**Comparing minimum direct gap, ionisation energy and electron affinity in sheets that contain sulfur**

Let me start with what is in the table: 9 sheets that contain sulfur and their minimum direct gap, ionisation energy and electron affinity, each value from a GPAW 26.7.0 calculation with PBE0@PBE. One thing to keep in mind is that the structures were relaxed beforehand with a different method, rev-vdW-DF2.

\begin{tabular}{lrrrr}
\hline
crystal & form & minimum direct gap (eV) & ionisation energy (eV) & electron affinity (eV) \\
\hline
GeSnSeS & 2 layers & 1.96 & 5.215 & 3.3 \\
PtSnS4 & 3 layers & 2.58 & 6.980 & 4.6 \\
GeS & 4 layers & 2.59 & 5.574 & 3.0 \\
W2SeS3 & 4 layers & 2.69 & 5.374 & 3.2 \\
WMoS4 & 2 layers & 2.86 & 6.020 & 3.5 \\
WS2 & 5 layers & 2.97 & 5.731 & 3.5 \\
MoS2 & 5 layers & 3.02 & 5.888 & 3.7 \\
ZrSeS & single layer & 3.04 & 6.662 & 4.4 \\
SnPS3 & single layer & 3.31 & 6.492 & 3.5 \\
\hline
\end{tabular}

If we look down the electron affinity column, PtSnS4 has the largest electron affinity, 4.6 eV, while GeS has the smallest electron affinity, 3.0 eV. There's a trend here: go to a higher ionisation energy and the electron affinity tends to be larger too.

Take GeS and GeSnSeS, though. The ionisation energy of GeS is higher, 5.574 eV to 5.215 eV, but its electron affinity, at 3.0 eV, is smaller than the 3.3 eV of GeSnSeS. A further pair goes against the trend. Comparing SnPS3 with MoS2, the ionisation energy is 6.492 eV against 5.888 eV, so SnPS3 has the higher ionisation energy, while its electron affinity comes out smaller: 3.5 eV against 3.7 eV.